We calculated the volume per atom and density of 18 crystals that contain sulfur with PBE in the unnamed code. The results are collected in the table below. The mean atomic mass follows from the chemical formula alone, so it is not a calculated result.

| crystal | structure | mean atomic mass (u) | volume per atom (Å³) | density (g/cm³) |
|---|---|---|---|---|
| MgZn5S6 | P31m | 45 | 20.66 | 3.6 |
| TaAgS2 | P-3m1 | 88 | 18.55 | 7.9 |
| ZnS | Pmm2 | 49 | 25.27 | 3.2 |
| BeCd3S4 | P-43m | 59 | 22.57 | 4.4 |
| Si4S | P4/mmm | 29 | 17.68 | 2.7 |
| MgCdS4 | I4/mmm | 44 | 23.29 | 3.1 |
| Be2S | P6/mmm | 17 | 11.74 | 2.4 |
| SbP3S4 | P-43m | 43 | 31.57 | 2.3 |
| Be2S5 | R-3m | 25 | 16.32 | 2.6 |
| GaBi2Sb3S | R3m | 126 | 31.39 | 6.7 |
| Ga2SeS3 | P6/mmm | 52 | 33.99 | 2.6 |
| Mg2ZnS3 | P31m | 35 | 22.13 | 2.6 |
| Be2S3 | R-3c | 23 | 14.13 | 2.7 |
| ScB3S | P4/mmm | 22 | 12.05 | 3.0 |
| Si4S | Pmma | 29 | 22.61 | 2.1 |
| MgS | rock salt | 28 | 17.88 | 2.6 |
| Na3SF | Pm-3m | 24 | 17.66 | 2.3 |
| SiTeS | P4mm | 63 | 21.86 | 4.8 |

Of all crystals in the table, Ga2SeS3 has the largest volume per atom and Be2S the smallest. When the crystals are compared by volume per atom, those with a larger volume per atom mostly also have a higher mean atomic mass.

SbP3S4 and TaAgS2 do not follow this tendency. SbP3S4 has the larger volume per atom (31.57 Å³ against 18.55 Å³), but its mean atomic mass is lower (43 u against 88 u). For SbP3S4 and GaBi2Sb3S, the volume per atom is 31.57 Å³ and 31.39 Å³, respectively, which is nearly the same. The mean atomic mass is 43 u and 126 u, which is clearly different. PBE usually gives volumes slightly larger than measured, and so densities slightly too low.